### Formation energy and density for a set of crystals that contain strontium

The table lists the formation energy and density of 11 crystals that contain strontium. All values were calculated with SevenNet-0+D3(BJ) in SevenNet.

```
crystal	structure	formation energy (eV/atom)	density (g/cm³)
BaSrZr2O6	P4/mmm	-3.329	5.63
Sr2ZrTiO6	Pmm2	-3.273	5.04
SrMgHfTiO6	Pmm2	-3.124	5.46
SrHfTiPbO6	I-4	-2.959	7.91
Sr2ZrSnO6	C2/m	-2.894	5.78
SrZr2SnO6	Cmmm	-2.883	5.70
BaSrZrSnO6	P4/nmm	-2.872	6.12
SrTi2PbO6	Fm-3m	-2.833	6.65
SrSnO3	I4/mcm	-2.388	6.26
SrMgHfPbO6	Pmm2	-2.368	6.65
SrCaSnPbO6	Cm	-2.104	6.56
```

For density, SrHfTiPbO6 stands at the top with 7.91 g/cm³. Sr2ZrTiO6 stands at the bottom with 5.04 g/cm³. The formation energy largely follows the density. Crystals with a higher density mostly show a higher formation energy. Compare SrHfTiPbO6 with SrSnO3. The density of SrHfTiPbO6 is higher, at 7.91 g/cm³ against 6.26 g/cm³. But its formation energy is lower, at -2.959 eV/atom against -2.388 eV/atom. The 4 crystals that contain lead have a mean density of 6.94 g/cm³. The others have a mean of 5.71 g/cm³.